Calculations with MS2 in GPAW 26.7.0 gave electron affinity, ionisation energy and minimum direct gap for 6 sheets that contain bismuth. The results are listed below. The crystal structures were relaxed beforehand with PBE, a different method.

```
crystal    electron affinity (eV)  ionisation energy (eV)  minimum direct gap (eV)
YBiI6                       3.588                   6.802                    3.228
LuBiI6                      3.555                   6.748                    3.218
Bi2Se3                      5.130                   6.138                    1.361
GeBiSbS4                    4.883                   6.006                    1.288
GeBiSbSe4                   4.759                   5.667                    1.088
BiSb5Te9                    4.450                   5.170                    0.955
```

The ionisation energy and the minimum direct gap rank the crystals the same way, without exception. The mean ionisation energy is 5.614 eV for the 3 crystals that contain antimony. It is 6.563 eV for the rest.